In this section we compare 7 films that contain carbon. With r2SCAN+rVV10 in VASP, we calculate their density of states near the Fermi level and work function, which the table lists. We first relax all structures with r2SCAN and then carry out the calculations on them.

| crystal | crystal structure | film | DOS within 0.2 eV of the Fermi level (states/eV per atom) | work function (eV) |
|---|---|---|---|---|
| Y2C(11-20) | R-3m | 5.3 Å | 0.932 | 3.052 |
| TiVCN(110) | P4/mmm | 10.4 Å | 0.584 | 3.796 |
| TaC(001) | rock salt | 11.1 Å | 0.311 | 3.657 |
| ZrTiCN(110) | P4/mmm | 6.7 Å | 0.288 | 3.017 |
| NbSi3C4(11-20) | R3m | 7.8 Å | 0.171 | 4.373 |
| TiC(001) | rock salt | 8.6 Å | 0.142 | 4.525 |
| Si3C(11-20) | P3m1 | 10.1 Å | 0.108 | 4.686 |

- Si3C(11-20) has the largest work function in the table (4.686 eV), and ZrTiCN(110) has the smallest work function (3.017 eV).
- The density of states near the Fermi level and the work function mostly move in opposite directions: a higher density of states near the Fermi level usually comes with a smaller work function.
- The trend breaks for TiVCN(110) and ZrTiCN(110). Although the density of states near the Fermi level of TiVCN(110) is higher (0.584 states/eV per atom, compared with 0.288 states/eV per atom for ZrTiCN(110)), the work function of TiVCN(110) is larger (3.796 eV, compared with 3.017 eV).